### Point defects in crystals that contain sodium: substitution energy, distance to the site's neighbours and change in volume per atom

In this section I turn to 6 point defects in crystals that contain sodium. Their substitution energy, distance to the site's neighbours and change in volume per atom, as listed below, come from calculations with SevenNet-0+D3(BJ) that I carried out in SevenNet 0.13.0.

```
crystal	crystal structure	defect	substitution energy (eV)	mean distance to neighbours (Å)	change in volume (%)
NaYC2O6	C2	B-doped, cell of 30 atoms	-1.0	1.379	0.9
Na7Al3O8	P-1	Si-doped, cell of 36 atoms	0.2	1.661	0.2
NaTi2BiO6	C2/m	F-doped, cell of 30 atoms	-0.3	2.121	1.0
NaLiNb2O6	R3	H-doped, cell of 40 atoms	3.5	2.200	-0.3
Na4SeSO8	F222	Cl-doped, cell of 28 atoms	1.1	2.581	6.5
NaLiTaNbO6	R3	K-doped, cell of 40 atoms	0.5	2.594	2.3
```

A higher substitution energy goes, in most cases, with a larger distance to the site's neighbours. A counterexample: H-doped NaLiNb2O6 (substitution energy 3.5 eV, distance to the site's neighbours 2.200 Å) and K-doped NaLiTaNbO6 (substitution energy 0.5 eV, distance to the site's neighbours 2.594 Å). The substitution energy of H-doped NaLiNb2O6 is higher, yet its distance to the site's neighbours is smaller. The substitution energy ranges from -1.0 eV for B-doped NaYC2O6 to 3.5 eV for H-doped NaLiNb2O6.